# Electron affinity and band gap for a set of films with (110) faces that contain antimony

Calculations with HSE06 in VASP give the electron affinity and band gap of the 10 films with (110) faces that contain antimony listed here. The geometries come from an earlier relaxation with r2SCAN.

| crystal | crystal structure | film | electron affinity (eV) | band gap (eV) |
|---|---|---|---|---|
| InSb(110) | zinc blende | 11.7 Å | 3.707 | 1.2 |
| GaSb(110) | zinc blende | 8.8 Å | 3.722 | 1.2 |
| Al7Sb2As5(110) | – | 14 Å, Sb at the surface | 4.208 | 1.0 |
| In2SbAs(110) | I-42d | 6.7 Å | 4.261 | 0.8 |
| AlSb(110) | zinc blende | 6.5 Å | 4.719 | 0.6 |
| ZnSnSb2(110) | I-42d | 8.9 Å | 4.280 | 0.6 |
| BeSnSb2(110) | I-42d | 19.2 Å | 4.372 | 0.5 |
| ScNiSb(110) | half-Heusler | 10.7 Å | 3.652 | 0.3 |
| Hf2InPt2Sb(110) | I-42d | 4.5 Å | 3.832 | 0.3 |
| YPtSb(110) | half-Heusler | 13.8 Å | 3.558 | 0.2 |

There is no obvious connection here between the electron affinity and the band gap.